# Indium-doped crystals and their calculated distance to the site's neighbours, density of states near the Fermi level and substitution energy

For 13 indium-doped crystals, the following table gives the distance to the site's neighbours, density of states near the Fermi level and substitution energy as calculated with PBEsol in VASP.

```
crystal	crystal structure	defect	mean distance to neighbours (Å)	DOS within 0.4 eV of the Fermi level (states/eV per atom)	substitution energy (eV)
RuSi	CsCl type	In-doped, cell of 32 atoms	2.627	0.2	2.16
WSiC2	P3m1	In-doped, cell of 32 atoms	2.224	0.3	1.66
Ti3GeC2	P6_3/mmc	In-doped, cell of 48 atoms	2.944	0.3	0.84
PdTe	NiAs type	In-doped, cell of 32 atoms	2.913	0.5	0.80
ZrAl2	P6_3/mmc	In-doped, cell of 36 atoms	2.709	0.4	0.72
Zr3Au	Pm-3n	In-doped, cell of 32 atoms	3.094	1.0	0.34
TiTaAlC	P-3m1	In-doped, cell of 32 atoms	2.984	0.3	0.34
AlGaAu	I-4m2	In-doped, +4.5% biaxial strain in the (001) plane, cell of 24 atoms	2.941	0.3	0.22
SnSb	rock salt	In-doped, cell of 32 atoms	3.062	0.5	0.20
TaSn3Se8	–	In-doped, sheet, cell of 24 atoms	2.767	0.2	-0.14
CdSiTeC	R3m	In-doped, cell of 28 atoms	2.219	0.2	-0.69
Au	hcp	In-doped, cell of 36 atoms	2.898	0.3	-0.86
AgW4	I4/mmm	In-doped, cell of 25 atoms	2.986	0.8	-0.93
```

Crystals with a larger distance to the site's neighbours tend to have a higher density of states near the Fermi level as well, though the relation is not strict. The tendency does not hold for In-doped Ti3GeC2 and In-doped ZrAl2. With 2.944 Å against 2.709 Å, In-doped Ti3GeC2 has the larger distance to the site's neighbours, yet its density of states near the Fermi level is lower: 0.3 states/eV per atom against 0.4 states/eV per atom. The 3 crystals that contain silicon have a mean distance to the site's neighbours of 2.357 Å, the others a mean of 2.930 Å. In-doped Zr3Au has the largest distance to the site's neighbours in the table, 3.094 Å, and In-doped CdSiTeC has the smallest, 2.219 Å. The distance to the site's neighbours hardly separates In-doped TiTaAlC (2.984 Å) from In-doped AgW4 (2.986 Å), yet their density of states near the Fermi level does: 0.3 states/eV per atom against 0.8 states/eV per atom.

The energies given are for neutral defects whose atoms are exchanged with the pure elements.